**Substitution energy and change in volume per atom of point defects in crystals that contain gallium**

The table below lists the substitution energy and change in volume per atom of 11 point defects in crystals that contain gallium, all calculated with r2SCAN+rVV10 in the unnamed plane-wave code.

| crystal | crystal structure | defect | substitution energy (eV) | change in volume (%) |
|---|---|---|---|---|
| Ga7Sb3As4 | R3 | N-doped, cell of 28 atoms | 1.13 | -4.543 |
| Ga3InAs4 | Amm2 | Hg-doped, cell of 32 atoms | 1.50 | -0.257 |
| Mg2Al3GaO8 | R-3m | Co-doped, cell of 28 atoms | 4.96 | -0.048 |
| GaInO3 | P6_3/mmc | Co-doped, cell of 40 atoms | 3.07 | 0.123 |
| GaInSbAs | Pmm2 | Si-doped, cell of 32 atoms | 1.30 | 0.201 |
| Ga6P5N | Cm | Sn-doped, cell of 36 atoms | 1.16 | 1.502 |
| Ga2TeS2 | I4_1md | I-doped, cell of 30 atoms | 1.08 | 1.652 |
| GaCuSe2 | I-42d | Te-doped, cell of 32 atoms | 3.31 | 2.116 |
| Ti3Ga | P6_3/mmc | Pb-doped, cell of 24 atoms | 1.08 | 2.374 |
| AlGa5N6 | P3m1 | Pb-doped, cell of 48 atoms | 4.92 | 2.496 |
| YGaO3 | Pnma | Cd-doped, cell of 40 atoms | 4.65 | 2.675 |

In this set, the change in volume per atom was largest for Cd-doped YGaO3, with 2.675 %, and smallest for N-doped Ga7Sb3As4, with -4.543 %. No clear connection between the change in volume per atom and the substitution energy was found in this set.

Defects carried no charge in these calculations. Their energies were referenced to the pure elements, which served as the source and sink of the exchanged atoms.